This brief covers 9 crystals of space group P3m1. For each, it gives volume per atom, formation energy and density of states near the Fermi level. The values come from PBE+D3(BJ) calculations run in VASP.

<table>
<tr><th>crystal</th><th>volume per atom (Å³)</th><th>formation energy (eV/atom)</th><th>DOS within 0.2 eV of the Fermi level (states/eV per atom)</th></tr>
<tr><td>ReWTe3Se</td><td>22.709</td><td>-0.024</td><td>0.556</td></tr>
<tr><td>VBiSe4</td><td>23.270</td><td>-0.281</td><td>0.777</td></tr>
<tr><td>VSnSe2S2</td><td>21.087</td><td>-0.540</td><td>0.388</td></tr>
<tr><td>NbSbCl</td><td>21.562</td><td>-0.547</td><td>0.529</td></tr>
<tr><td>ZrHfSnTe6</td><td>29.573</td><td>-0.590</td><td>0.348</td></tr>
<tr><td>HfMoTeSe3</td><td>22.571</td><td>-0.714</td><td>0.398</td></tr>
<tr><td>HfWSe2S2</td><td>20.503</td><td>-0.962</td><td>0.161</td></tr>
<tr><td>ZrTi2Se3S3</td><td>20.442</td><td>-1.316</td><td>0.226</td></tr>
<tr><td>NaLiNbO2</td><td>12.248</td><td>-1.753</td><td>0.341</td></tr>
</table>

No crystal here exceeds VBiSe4 in density of states near the Fermi level, at 0.777 states/eV per atom. None falls below HfWSe2S2, at 0.161 states/eV per atom. The density of states near the Fermi level and the formation energy tend to rise together. Crystals with a higher density of states near the Fermi level mostly have a higher formation energy.

Not every pair fits. For NaLiNbO2, the density of states near the Fermi level is 0.341 states/eV per atom, higher than the 0.161 states/eV per atom of HfWSe2S2. Its formation energy of -1.753 eV/atom is lower than the -0.962 eV/atom of HfWSe2S2. The 3 crystals that contain sulfur have a mean density of states near the Fermi level of 0.258 states/eV per atom. The others average 0.492 states/eV per atom.